## Crystals of space group C2/m that contain oxygen: volume per atom and Debye temperature

The table lists the volume per atom and Debye temperature of 10 crystals of space group C2/m that contain oxygen, calculated with SevenNet-0 in SevenNet.

```
crystal       volume per atom (Å³)  elastic Debye temperature (K)
Bi4SbIO4                    21.860                          172.3
BaSrO4                      20.001                          207.9
Fe2Sb2O7                    14.590                          297.0
La2AlGaO6                   11.655                          407.3
Mg2Zn2SiSnO8                11.171                          506.7
Mg5Cd2O7                    10.900                          544.6
Al4SnO8                     10.882                          642.5
Al2Ga2SiO8                  10.216                          694.6
Al4GeO8                     10.204                          730.2
Al4SiO8                      9.805                          825.0
```

The Debye temperature and the volume per atom put the crystals in exactly opposite orders. When one element moves down its group and the rest stays the same, the Debye temperature decreases each time: Al4SiO8 825.0 K, Al4GeO8 730.2 K, Al4SnO8 642.5 K. The lowest Debye temperature belongs to Bi4SbIO4 (172.3 K), the highest Debye temperature to Al4SiO8 (825.0 K). If we average over the 5 crystals that contain aluminium, we obtain a Debye temperature of 659.9 K. The remaining crystals give 345.7 K.